# Volume per atom, density and density of states near the Fermi level of crystals that contain phosphorus

The table below gives the volume per atom, density and density of states near the Fermi level of 10 crystals that contain phosphorus, calculated with rev-vdW-DF2 in VASP. Unlike the other columns, the mean atomic mass is taken from the formula rather than from the calculations.

| crystal | structure | volume per atom (Å³) | density (g/cm³) | DOS within 0.2 eV of the Fermi level (states/eV per atom) | mean atomic mass (u) |
|---|---|---|---|---|---|
| TiSiP2I2 | Pm | 25.59 | 4.236 | 0.31 | 65 |
| LiCu2P2 | I4/mmm | 14.33 | 4.540 | 0.20 | 39 |
| RuBPN | P-6m2 | 14.27 | 4.564 | 0.54 | 39 |
| BSbP2 | P-3m1 | 17.62 | 4.582 | 0.27 | 49 |
| Fe2PBr | P4mm | 17.67 | 5.230 | 0.68 | 56 |
| InB2PN2 | P3m1 | 10.29 | 5.256 | 0.13 | 33 |
| FeCoPBr | Pmm2 | 17.21 | 5.443 | 0.70 | 56 |
| ZnFePBr | R3m | 17.52 | 5.500 | 0.94 | 58 |
| InBSbP | R3m | 20.07 | 5.759 | 0.34 | 70 |
| Cr2SbP2 | P6_3/mmc | 14.83 | 6.445 | 1.01 | 58 |

- In terms of volume per atom, TiSiP2I2 (25.59 Å³) and InB2PN2 (10.29 Å³) mark the two ends of the range.
- Taken as a whole, the table suggests that a larger volume per atom usually accompanies a higher mean atomic mass.
- An exception is Cr2SbP2 compared with BSbP2: although the mean atomic mass of Cr2SbP2 is higher (58 u against 49 u), its volume per atom is smaller (14.83 Å³ against 17.62 Å³).